Here we compare 9 crystals of space group R-3m that contain nitrogen. We calculate their band gap and formation energy with PBEsol, using CP2K.

| crystal | band gap (eV) | formation energy (eV/atom) |
|---|---|---|
| TiNbN2 | 0.00 | -1.5923 |
| ZrTaNb2N4 | 0.00 | -1.4449 |
| Hf3N2 | 0.00 | -1.7029 |
| ZrMoN2 | 0.00 | -1.1712 |
| Si5SnN8 | 2.56 | -0.8022 |
| LiN3 | 3.57 | -0.2135 |
| NaN3 | 3.91 | -0.1630 |
| RbN3 | 4.07 | -0.2222 |
| KN3 | 4.29 | -0.2189 |

Crystals with a higher formation energy mostly have a larger band gap as well. LiN3 and RbN3 break the tendency. The formation energy is higher for LiN3 (-0.2135 eV/atom, against -0.2222 eV/atom), while the band gap is smaller for LiN3 (3.57 eV, against 4.07 eV).